**Crystals of space group R3m: bulk modulus and longitudinal speed of sound**

This table gives 13 crystals of space group R3m and their bulk modulus and longitudinal speed of sound. All values come from r2SCAN calculations run in GPAW.

| crystal | bulk modulus (GPa) | longitudinal speed of sound (km/s) |
|---|---|---|
| Li3NbTe3Se | 9 | 2.10 |
| NbAg3Te3Se | 22 | 2.55 |
| NbAu3Te3Se | 32 | 2.65 |
| Hg2TeSe | 44 | 2.81 |
| NbCu3Te3Se | 35 | 3.33 |
| Cd2TeSe | 46 | 3.41 |
| ZnCdSe2 | 57 | 3.94 |
| GaAlSb2 | 55 | 4.54 |
| AlCdAsSe | 63 | 4.59 |
| AlGa3SbAs3 | 69 | 5.04 |
| Al3GaSbAs3 | 70 | 5.44 |
| ZnAlAsS | 75 | 5.75 |
| ZnAlPSe | 78 | 5.82 |

The table shows a tendency. The higher the bulk modulus, the higher the longitudinal speed of sound, in most cases. Compare Hg2TeSe and NbCu3Te3Se. The bulk modulus is 44 GPa for Hg2TeSe and 35 GPa for NbCu3Te3Se. The longitudinal speed of sound is 2.81 km/s for Hg2TeSe and 3.33 km/s for NbCu3Te3Se. So Hg2TeSe has the higher bulk modulus but the lower longitudinal speed of sound. The table holds 6 crystals that contain aluminium. The mean longitudinal speed of sound is 5.20 km/s for these and 2.97 km/s for the rest.